Here we give calculated volume per atom and c-axis product of resistivity and mean free path for 15 crystals that contain tantalum. All values come from r2SCAN runs in the unnamed plane-wave code.

```
crystal   structure  volume per atom (Å³)  c-axis product of resistivity and mean free path (×10⁻¹⁶ Ω m²)
TaNbC2       P4/mmm                 11.18                                                             7.2
Ta2WN3        P-62m                 11.20                                                             9.0
Ta2Nb     CdI2 type                 18.04                                                             5.6
TaAl3Cu2       P4mm                 14.50                                                            12.8
HfTaCN          R3m                 11.43                                                            14.4
TiTaCu2       P-6m2                 14.79                                                             8.6
HfTaN2        P-3m1                 11.35                                                            18.4
TiTaGe2        R-3m                 17.55                                                            13.3
TiTaRu2       P-6m2                 15.31                                                            12.0
TaPd2        I4/mmm                 15.78                                                            14.9
TiTaMo2        P4mm                 16.34                                                             8.8
Ta2MoN3         P-6                 11.21                                                            13.6
TiTa3N2        P3m1                 13.07                                                             8.4
TiTa2CN2      P-6m2                 10.68                                                            14.0
Ta3NbN2        P3m1                 13.43                                                             8.0
```

In this set, the volume per atom is largest for Ta2Nb (18.04 Å³) and smallest for TiTa2CN2 (10.68 Å³). Here the c-axis product of resistivity and mean free path does not follow the volume per atom in any obvious way. The volume per atom of TaNbC2 is 11.18 Å³ and that of Ta2MoN3 is 11.21 Å³, nearly equal, but the c-axis products of resistivity and mean free path differ clearly, 7.2 ×10⁻¹⁶ Ω m² versus 13.6 ×10⁻¹⁶ Ω m².